Outward shift of the neighbours and maximum shift of a host atom across point defects in crystals that contain germanium

I ran PBEsol calculations in GPAW for 9 point defects in crystals that contain germanium. The table gives their outward shift of the neighbours and maximum shift of a host atom.

| crystal | crystal structure | defect | mean outward shift of neighbours (Å) | max. shift of a host atom (Å) |
|---|---|---|---|---|
| MgZnGe2O6 | R3 | Zn-on-Ge antisite (site 1 of 2), cell of 40 atoms | 0.090 | 0.14 |
| Ge3Sn3N8 | R-3m | Sn vacancy, cell of 27 atoms | 0.102 | 0.15 |
| Si2Ge | I-4m2 | Si vacancy (next to 4 Ge), cell of 29 atoms | -0.349 | 0.38 |
| Ge2TeS | Pm | Ge-on-Te antisite, cell of 32 atoms | -0.171 | 0.23 |
| GeSb2Te3Se | – | Se vacancy, sheet, cell of 27 atoms | -0.066 | 0.19 |
| SiGe3Sn2 | P3m1 | Sn vacancy (site 2 of 4), cell of 35 atoms | -0.806 | 2.75 |
| Si3Ge2 | R-3m | Si vacancy (site 2 of 3), cell of 29 atoms | -0.552 | 2.10 |
| GeSnSeS | R3m | Sn vacancy, cell of 27 atoms | 0.066 | 0.16 |
| Si2GeN4 | Imma | Ge vacancy, cell of 27 atoms | 0.084 | 0.10 |

The outward shift of the neighbours ranges from -0.806 Å for the Sn vacancy in SiGe3Sn2 to 0.102 Å for the Sn vacancy in Ge3Sn3N8. Crystals with a larger outward shift of the neighbours mostly have a smaller maximum shift of a host atom. It is a tendency, not a strict rule.

Against this, the Sn vacancy in Ge3Sn3N8 has a larger outward shift of the neighbours than the Ge vacancy in Si2GeN4 (0.102 Å against 0.084 Å). Its maximum shift of a host atom, 0.15 Å, is larger than that of the Ge vacancy in Si2GeN4, 0.10 Å. For the 4 crystals that contain silicon, I get a mean outward shift of the neighbours of -0.406 Å. The remaining ones give 0.004 Å.